Outward shift of the neighbours and defect formation energy of point defects in crystals that contain zirconium

The outward shift of the neighbours and defect formation energy of 8 point defects in crystals that contain zirconium were computed at the PBEsol level with VASP. The table below collects the results.

```
crystal	crystal structure	defect	mean outward shift of neighbours (Å)	defect formation energy (eV)
ZrHfO4	P2_1	Hf-on-Zr antisite, cell of 24 atoms	-0.015	-0.34
Zr2Hf3N5	Immm	Zr-on-Hf antisite (site 2 of 2), cell of 30 atoms	0.037	-0.03
Zr3Hf2MoN6	Amm2	Zr-on-Hf antisite (site 2 of 2), cell of 24 atoms	0.020	0.11
Zr3Ni3Sb4	I-43d	Ni-on-Zr antisite, cell of 40 atoms	0.004	3.87
ZrCoBi	half-Heusler	Zr vacancy, cell of 23 atoms	0.029	3.99
Ba3ZrTi2O9	P-3m1	O vacancy (next to 2 Ti), cell of 29 atoms	0.183	5.52
Ba2ZrTiO6	Amm2	O vacancy (next to 1 Ti), cell of 29 atoms	0.351	5.67
BaSrZrTiO6	F-43m	O vacancy, cell of 29 atoms	0.100	6.04
```

A larger outward shift of the neighbours generally went together with a higher defect formation energy. The Zr-on-Hf antisite in Zr2Hf3N5 and the Ni-on-Zr antisite in Zr3Ni3Sb4 did not follow this tendency. The Zr-on-Hf antisite in Zr2Hf3N5 had the larger outward shift of the neighbours of the two (0.037 Å against 0.004 Å), but its defect formation energy of −0.03 eV was lower than the 3.87 eV of the Ni-on-Zr antisite in Zr3Ni3Sb4. The defects were neutral, and their energies were for atoms exchanged with the pure elements.